**Surface energy and band gap of films that contain indium**

For 10 films that contain indium I computed the surface energy and band gap with PBEsol. The calculations were carried out in the unnamed code, and the table summarizes the results.

```
crystal	crystal structure	film	surface energy (J/m²)	band gap (eV)
InAs(110)	zinc blende	19.4 Å	0.55	0.334
Al2GaIn2P5(11-20)	R3m	4.0 Å	0.65	1.935
In3Ru(100)	P4_2/mnm	10.5 Å	1.55	0.000
Nb8In(100)	I4/mmm	4.9 Å	2.80	0.000
La4InTe3(100)	I4/mmm	9.6 Å	0.56	0.000
ScZnInO4(11-20)	R3m	8.5 Å	1.12	1.890
Sc3InN4(11-20)	R-3m	6.4 Å	2.36	0.959
In2O3(010)	Pbcn	5.5 Å	1.35	0.711
InAlN2(11-20)	R-3m	7.7 Å	2.07	0.000
In3Sn(010)	Cm	5.5 Å	0.41	0.000
```

At 2.80 J/m², the surface energy of Nb8In(100) is the highest in the table. The lowest surface energy, 0.41 J/m², belongs to In3Sn(010). Across this set, the band gap does not follow the surface energy in any clear way.